Boron-doped crystals that contain carbon: substitution energy and density of states near the Fermi level

What this table holds is the substitution energy and density of states near the Fermi level of 6 boron-doped crystals that contain carbon. None of it is measured: every value comes from r2SCAN calculations run in the unnamed code.

```
crystal     crystal structure                     defect  substitution energy (eV)  DOS within 0.4 eV of the Fermi level (states/eV per atom)
Si2GeC                   P3m1  B-doped, cell of 36 atoms                    -1.524                                                       0.12
Zr8C3N5                    Cm  B-doped, cell of 48 atoms                     0.996                                                       0.27
ZrTa5C6                 P-3m1  B-doped, cell of 48 atoms                     0.078                                                       0.27
Ti4TaAl2C3                R3m  B-doped, cell of 40 atoms                     1.560                                                       0.34
Ti3WC2                   Ima2  B-doped, cell of 24 atoms                     0.739                                                       0.61
Cr23C6                  Fm-3m  B-doped, cell of 29 atoms                    -0.231                                                       0.78
```

B-doped Ti4TaAl2C3 comes out with the highest substitution energy in the table, 1.560 eV, while B-doped Si2GeC has the lowest, -1.524 eV. If you try to line up the substitution energies against the densities of states near the Fermi level, no clear pattern comes out for these crystals.

Here the defects carry no charge, and their energies assume atoms are exchanged with the pure elements.